### Computed minimum direct gap, ionisation energy and electron affinity for films that contain gallium

Take 11 films that contain gallium. Their minimum direct gap, ionisation energy and electron affinity, as listed below, were obtained from LDA calculations in CP2K. Before these calculations, the crystal structures had been relaxed. The method for that was PBEsol.

```
crystal             crystal structure    film  minimum direct gap (eV)  ionisation energy (eV)  electron affinity (eV)
GaP(110)                  zinc blende  21.1 Å                      1.6                    5.40                     4.5
Al2GaBSb2As2(010)                  Cm  10.0 Å                      0.8                    5.18                     4.5
AlGa2As3(11-20)                  P3m1  10.1 Å                      1.1                    5.11                     4.4
GaInCu2O4(11-20)                P-3m1   4.7 Å                      0.3                    5.04                     4.8
VGaC2(11-20)                   P6_3mc   6.6 Å                      0.5                    4.83                     4.4
Al2Ga2InAs5(11-20)                R3m   4.1 Å                      1.9                    5.42                     3.8
GaInSbP(11-20)                   P3m1   8.4 Å                      1.2                    5.13                     4.0
GaInSb2(11-20)                   P3m1   4.5 Å                      1.3                    5.20                     3.9
GaIn3Te4(100)                   I-42m   8.3 Å                      0.6                    5.12                     4.7
GaIn2As2P(11-20)                 P3m1   4.2 Å                      1.8                    5.36                     3.8
GaCuSeS(010)                       Cc  11.5 Å                      1.0                    5.33                     4.3
```

The minimum direct gap and the ionisation energy tend to move together. A larger minimum direct gap usually comes with a higher ionisation energy. There can be exceptions. Compare AlGa2As3(11-20) with Al2GaBSb2As2(010). The minimum direct gap is 1.1 eV for AlGa2As3(11-20) and 0.8 eV for Al2GaBSb2As2(010). The ionisation energy is 5.11 eV for AlGa2As3(11-20) and 5.18 eV for Al2GaBSb2As2(010). So here the trend breaks, since the ionisation energy of AlGa2As3(11-20) is lower.

One more exception involves GaInSbP(11-20) and GaCuSeS(010). On minimum direct gap, GaInSbP(11-20) is ahead with the larger value: 1.2 eV against 1.0 eV. On ionisation energy, though, GaInSbP(11-20) comes out lower: 5.13 eV against 5.33 eV. In the table, Al2Ga2InAs5(11-20) has the highest ionisation energy. That value is 5.42 eV. At the other end sits VGaC2(11-20), with 4.83 eV.